The table below gives the mean nearest-neighbour distance, band gap and ionisation energy of 9 films that contain cadmium, all calculated with WC in SIESTA 5.4.2.

| crystal | crystal structure | film | mean nearest-neighbour distance (Å) | band gap (eV) | ionisation energy (eV) |
|---|---|---|---|---|---|
| CdCN2(110) | I-42d | 3.4 Å | 1.4575 | 2.755 | 5.4 |
| CdZnS2(11-20) | R3m | 6.0 Å | 2.3489 | 2.254 | 5.8 |
| ZnCdTeSe(11-20) | R3m | 8.8 Å | 2.5293 | 1.654 | 5.5 |
| CdSe(10-10) | wurtzite | 7.5 Å | 2.5892 | 1.475 | 5.7 |
| Mg2Cd3O5(110) | – | 9 Å, Mg at the surface | 2.0525 | 0.947 | 5.2 |
| Cd4PbS5(010) | C2/m | 7.8 Å | 2.5644 | 0.816 | 4.9 |
| Zn3CdO4(10-10) | – | 11 Å, Cd at the surface | 1.9837 | 0.631 | 5.3 |
| Mg3ZnCd2O6(100) | – | 13 Å, Cd at the surface | 2.1061 | 0.542 | 4.8 |
| CdSn2Te3(10-10) | P-3m1 | 15.5 Å | 2.9838 | 0.347 | 4.5 |

The band gap ranges from 0.347 eV for CdSn2Te3(10-10) to 2.755 eV for CdCN2(110). As a tendency, a higher ionisation energy goes with a larger band gap.

Not every pair follows the tendency. CdSe(10-10) has a higher ionisation energy than CdCN2(110) (5.7 eV against 5.4 eV), yet its band gap of 1.475 eV is smaller than the 2.755 eV of CdCN2(110). Averaged over the 3 crystals that contain oxygen, the band gap is 0.707 eV, against 1.550 eV for the rest.